**Calculated work function and mean nearest-neighbour distance of films with (100) faces**

We report here the work function and mean nearest-neighbour distance of 10 films with (100) faces, each calculated with PBEsol in GPAW 26.7.0.

| crystal | crystal structure | film | work function (eV) | mean nearest-neighbour distance (Å) |
|---|---|---|---|---|
| In4Au(100) | C2/m | 12.1 Å | 4.12 | 2.882 |
| HfTiSi2(100) | Pmn2_1 | 7.4 Å | 3.83 | 2.483 |
| WP2(100) | C2/m | 7.4 Å | 4.75 | 2.415 |
| CoIrSi2(100) | P2_1 | 9.1 Å | 4.88 | 2.312 |
| Pd2SiGe(100) | Pmn2_1 | 3.5 Å | 4.74 | 2.330 |
| Cu3Sn(100) | Pmmn | 4.3 Å | 4.67 | 2.593 |
| NbSiAs(100) | P4/nmm | 10.4 Å | 4.51 | 2.565 |
| GaNi2Sb(100) | Pmn2_1 | 7.3 Å | 4.58 | 2.404 |
| CaGa(100) | Cmcm | 7.9 Å | 3.05 | 2.841 |
| WAs2(100) | C2/m | 4.0 Å | 4.60 | 2.530 |

With few exceptions, the work function is smaller where the mean nearest-neighbour distance is larger. For Cu3Sn(100) and HfTiSi2(100), the trend does not hold: the mean nearest-neighbour distance is 2.593 Å for Cu3Sn(100) and 2.483 Å for HfTiSi2(100), whereas the work function is 4.67 eV and 3.83 eV, respectively, so the work function of Cu3Sn(100) is larger. Of all entries, CoIrSi2(100) has the largest work function (4.88 eV) and CaGa(100) the smallest (3.05 eV).